Values of distance to the site's neighbours and density of states near the Fermi level in point defects in crystals that contain sulfur

Below you will find 13 point defects in crystals that contain sulfur, each with its distance to the site's neighbours and density of states near the Fermi level as calculated in tblite with GFN1-xTB.

\begin{tabular}{lrrrr}
\hline
crystal & crystal structure & defect & mean distance to neighbours (Å) & DOS within 0.4 eV of the Fermi level (states/eV per atom) \\
\hline
NbS2 & – & Cl-doped, sheet, cell of 36 atoms & 2.8595 & 0.781 \\
TaW2MoS8 & P-6m2 & Te-doped, cell of 36 atoms & 2.7440 & 0.248 \\
NbSeS & – & 25\% Bi, sheet & 2.6682 & 0.763 \\
Mo6SnS8 & R-3 & 6.25\% Se & 2.5999 & 0.602 \\
TaNbW2S8 & – & Cl-doped, sheet, cell of 36 atoms & 2.5738 & 0.415 \\
Nb3S4 & P6\_3/m & V-doped, cell of 28 atoms & 2.5476 & 1.044 \\
TaMo3S8 & P-6m2 & P-doped, cell of 36 atoms & 2.5322 & 0.365 \\
NbW3S8 & Imm2 & 6.25\% Cl & 2.4977 & 0.202 \\
NbWS4 & – & 4.17\% P, sheet & 2.4397 & 0.620 \\
NbMoS4 & P-6m2 & Ta-doped, cell of 24 atoms & 2.4297 & 0.455 \\
ReWMo2S8 & – & 25\% Nb, sheet & 2.4242 & 0.146 \\
TiS2 & – & 14.3\% Al, sheet & 2.3471 & 0.455 \\
Ti2CuS4 & spinel & Al-doped, cell of 28 atoms & 2.2380 & 1.186 \\
\hline
\end{tabular}

The distance to the site's neighbours is largest for Cl-doped NbS2 (2.8595 Å) and smallest for Al-doped Ti2CuS4 (2.2380 Å). In this table the distance to the site's neighbours and the density of states near the Fermi level show no clear relation to each other. The distance to the site's neighbours is almost identical for V-doped Nb3S4 and P-doped TaMo3S8, at 2.5476 Å and 2.5322 Å. Their density of states near the Fermi level is not: 1.044 states/eV per atom for V-doped Nb3S4 and 0.365 states/eV per atom for P-doped TaMo3S8.